Using VASP 6.6.1 at the TPSS level, I obtained the minimum direct gaps for 7 crystals that contain sulfur, as tabulated below. The geometries come from an earlier relaxation with r2SCAN+rVV10, not from the method used for the properties. I list the mean atomic mass for reference. It follows from the chemical formula rather than from the calculations.

| crystal | minimum direct gap (eV) | mean atomic mass (u) |
|---|---|---|
| GeS (Pnma) | 1.2 | 52.3 |
| W2Te2SeS (P3m1) | 1.1 | 122.3 |
| Mo2Te2SeS (P3m1) | 1.0 | 93.0 |
| Sn2SeS (Pmn2_1) | 1.0 | 87.1 |
| Ge2Sn2Se3S (Pm) | 0.9 | 81.5 |
| GeSb4Te6S (P-3m1) | 0.3 | 113.1 |
| TiSn2Se4S2 (P-3m1) | 0.2 | 73.9 |

In terms of minimum direct gap, GeS (1.2 eV) and TiSn2Se4S2 (0.2 eV) mark the two ends of the set. Within this table, the minimum direct gap and the mean atomic mass appear to be unrelated.

The calculations say nothing about whether each of these crystals can be produced, and some have so far only been described on paper.